# Formation energy, band gap, density and mean nearest-neighbour distance of crystals that contain magnesium

The table lists 15 crystals that contain magnesium with their formation energy, band gap, density and mean nearest-neighbour distance. All values come from r2SCAN calculations run in VASP 6.6.1.

\begin{tabular}{lrrrr}
\hline
crystal & formation energy (eV/atom) & band gap (eV) & density (g/cm³) & mean nearest-neighbour distance (Å) \\
\hline
MgZnCdHgTe4 (Aem2) & -0.59 & 1.127 & 5.7 & 2.7195 \\
Mg2AgSb (Heusler) & -0.11 & 0.000 & 5.4 & 3.0219 \\
Mg2VGaP4 (I-4) & -0.43 & 0.258 & 2.8 & 2.3470 \\
CaMg2CdS4 (Cm) & -1.53 & 3.035 & 2.7 & 2.4897 \\
MgAgP (P4/nmm) & -0.33 & 0.000 & 5.1 & 2.6132 \\
MgCdTeSe (Pmm2) & -0.94 & 1.676 & 4.6 & 2.6669 \\
K2MgI4 (I4/mmm) & -1.57 & 3.053 & 3.4 & 3.0645 \\
MgCdGe2As4 (P222\_1) & -0.26 & 0.625 & 4.8 & 2.4887 \\
Mg2ZrTiO6 (I4mm) & -3.05 & 3.466 & 3.5 & 1.9185 \\
Mg2TeS (I-42d) & -1.33 & 3.117 & 3.1 & 2.5492 \\
NaMgSb (P4/nmm) & -0.66 & 1.488 & 3.4 & 2.9894 \\
MgCdSn8Se10 (P3m1) & -0.40 & 0.000 & 4.8 & 2.8444 \\
MgSc2HfO6 (P-3m1) & -3.48 & 3.517 & 5.3 & 2.0298 \\
CsMgBr3 (R-3m) & -2.00 & 4.497 & 4.1 & 2.9036 \\
MgZnO2 (I-42d) & -2.28 & 2.567 & 4.3 & 1.9674 \\
\hline
\end{tabular}

Put the band gap next to the formation energy. Where the band gap is larger, the formation energy is mostly lower. Compare Mg2TeS with MgZnO2. The band gap is 3.117 eV for Mg2TeS and 2.567 eV for MgZnO2. The formation energy is −1.33 eV/atom for Mg2TeS and −2.28 eV/atom for MgZnO2. So here the trend breaks, since the formation energy of Mg2TeS is higher.

In the table, Mg2AgSb has the highest formation energy. That value is −0.11 eV/atom. At the other end sits MgSc2HfO6, with −3.48 eV/atom. Now split the table. 3 crystals contain oxygen. Their mean formation energy is −2.94 eV/atom. The others average −0.85 eV/atom.